# Data for crystals that contain gallium: calculated minimum optical phonon frequency, formation energy and estimated Vickers hardness

The following data cover 19 crystals that contain gallium. For each, the table gives the minimum optical phonon frequency, formation energy and estimated Vickers hardness, calculated with SevenNet-l3i5+D3(BJ) in SevenNet.

```
crystal            min. optical phonon at Γ (cm⁻¹)  formation energy (eV/atom)  estimated Vickers hardness (GPa)
GaIn4P5 (I-4)                                 79.1                      −0.223                                 5
Al3Ga5As4P4 (Cm)                              59.8                      −0.421                                 5
Al2GaIn3Sb6 (Cm)                              28.8                      −0.049                                 2
Ga3In2As4N (R3m)                              27.6                      −0.153                                 3
GaInSb2 (P3m1)                                33.6                      −0.047                                 2
GaIn4N5 (I-4)                                115.8                      −0.126                                 8
Ga3In2SbAs4 (R3m)                             27.4                      −0.175                                 3
GaIn4Sb5 (I-4)                                37.9                      −0.047                                 2
Ga4SbAs2P (Amm2)                              55.7                      −0.253                                 4
AlGaIn6N8 (Pm)                                65.0                      −0.225                                 8
Ga5SbAs2P2 (Imm2)                             50.1                      −0.282                                 4
Ga3In4As7 (R3m)                               25.1                      −0.211                                 4
GaIn2Sb3 (Cc)                                 27.4                      −0.055                                 2
AlGa4As4P (Cm)                                68.3                      −0.361                                 5
Al5GaN6 (R3)                                 198.2                      −1.389                                17
Ga2InSb3 (P6_3mc)                             19.5                      −0.052                                 2
Al5GaN6 (P31m)                               200.9                      −1.389                                17
Ga3In2N5 (R3m)                                58.9                      −0.303                                10
AlGaB2N4 (Amm2)                              184.4                      −0.878                                24
```

Of the crystals listed, Al5GaN6 (P31m) has the highest minimum optical phonon frequency, at 200.9 cm⁻¹, and Ga2InSb3 has the lowest minimum optical phonon frequency, at 19.5 cm⁻¹. The estimated Vickers hardness and the minimum optical phonon frequency tend to go together here. Where the estimated Vickers hardness is higher, the minimum optical phonon frequency is mostly higher as well. Ga3In4As7 and GaIn4Sb5 show an exception. The estimated Vickers hardness is higher for Ga3In4As7 (4 GPa, against 2 GPa for GaIn4Sb5), yet the minimum optical phonon frequency of Ga3In4As7 is lower: 25.1 cm⁻¹ against 37.9 cm⁻¹. Ga3In2N5 and GaIn4P5 likewise go against the tendency. Of the two, Ga3In2N5 has the higher estimated Vickers hardness (10 GPa, compared with 5 GPa for GaIn4P5), and still its minimum optical phonon frequency of 58.9 cm⁻¹ is lower than the 79.1 cm⁻¹ of GaIn4P5. Averaged over the 7 crystals that contain nitrogen, the minimum optical phonon frequency is 121.5 cm⁻¹, compared with 42.7 cm⁻¹ for the rest.